**Calculated ionisation energy, minimum direct gap and mean nearest-neighbour distance for films with (11-20) faces that contain nitrogen**

The following table gives the ionisation energy, minimum direct gap and mean nearest-neighbour distance for 15 films with (11-20) faces that contain nitrogen. The values are results of PBE calculations run in VASP 6.6.1.

```json
[
  {"crystal": "AlGaAsN(11-20)", "crystal structure": "R3m", "film": "7.2 Å", "ionisation energy (eV)": 5.008, "minimum direct gap (eV)": 0.428, "mean nearest-neighbour distance (Å)": 2.0218},
  {"crystal": "Al3GaPN3(11-20)", "crystal structure": "P3m1", "film": "8.3 Å", "ionisation energy (eV)": 4.571, "minimum direct gap (eV)": 0.649, "mean nearest-neighbour distance (Å)": 1.9294},
  {"crystal": "Al2Ga2PN3(11-20)", "crystal structure": "P3m1", "film": "8.3 Å", "ionisation energy (eV)": 4.656, "minimum direct gap (eV)": 0.793, "mean nearest-neighbour distance (Å)": 1.9427},
  {"crystal": "GaInN2(11-20)", "crystal structure": "–", "film": "7 Å, Ga at the surface", "ionisation energy (eV)": 5.659, "minimum direct gap (eV)": 0.804, "mean nearest-neighbour distance (Å)": 1.9540},
  {"crystal": "B2PN(11-20)", "crystal structure": "P3m1", "film": "8.7 Å", "ionisation energy (eV)": 4.729, "minimum direct gap (eV)": 1.012, "mean nearest-neighbour distance (Å)": 1.6334},
  {"crystal": "Sc3Al2BN6(11-20)", "crystal structure": "–", "film": "9 Å, B at the surface", "ionisation energy (eV)": 3.655, "minimum direct gap (eV)": 1.122, "mean nearest-neighbour distance (Å)": 1.8945},
  {"crystal": "TiHgN2(11-20)", "crystal structure": "P3m1", "film": "6.9 Å", "ionisation energy (eV)": 4.562, "minimum direct gap (eV)": 1.503, "mean nearest-neighbour distance (Å)": 1.9160},
  {"crystal": "MgSiN2(11-20)", "crystal structure": "P3m1", "film": "4.7 Å", "ionisation energy (eV)": 5.113, "minimum direct gap (eV)": 1.531, "mean nearest-neighbour distance (Å)": 1.7742},
  {"crystal": "GaInAsN(11-20)", "crystal structure": "R3m", "film": "3.8 Å", "ionisation energy (eV)": 5.365, "minimum direct gap (eV)": 1.775, "mean nearest-neighbour distance (Å)": 2.0641},
  {"crystal": "Al3B3PN5(11-20)", "crystal structure": "–", "film": "9 Å, P at the surface", "ionisation energy (eV)": 5.319, "minimum direct gap (eV)": 1.930, "mean nearest-neighbour distance (Å)": 1.6385},
  {"crystal": "Sc2Al5Ga3N10(11-20)", "crystal structure": "–", "film": "8 Å, Sc at the surface", "ionisation energy (eV)": 4.317, "minimum direct gap (eV)": 2.226, "mean nearest-neighbour distance (Å)": 1.8940},
  {"crystal": "GaAl3N4(11-20)", "crystal structure": "P3m1", "film": "6.3 Å", "ionisation energy (eV)": 5.804, "minimum direct gap (eV)": 2.415, "mean nearest-neighbour distance (Å)": 1.8402},
  {"crystal": "AlBN2(11-20)", "crystal structure": "P3m1", "film": "7.2 Å", "ionisation energy (eV)": 4.952, "minimum direct gap (eV)": 2.448, "mean nearest-neighbour distance (Å)": 1.5966},
  {"crystal": "AlN(11-20)", "crystal structure": "wurtzite", "film": "9.4 Å", "ionisation energy (eV)": 5.826, "minimum direct gap (eV)": 2.958, "mean nearest-neighbour distance (Å)": 1.8516},
  {"crystal": "BN(11-20)", "crystal structure": "wurtzite", "film": "11.5 Å", "ionisation energy (eV)": 6.698, "minimum direct gap (eV)": 4.293, "mean nearest-neighbour distance (Å)": 1.5231}
]
```

Of all crystals listed, BN(11-20) shows the largest minimum direct gap (4.293 eV). At the other end of the range stands AlGaAsN(11-20), with 0.428 eV. In general, the minimum direct gap is smaller where the mean nearest-neighbour distance is larger. The trend does not hold for all pairs. The mean nearest-neighbour distance of Sc2Al5Ga3N10(11-20) is larger than that of B2PN(11-20) (1.8940 Å against 1.6334 Å), but its minimum direct gap is larger (2.226 eV against 1.012 eV).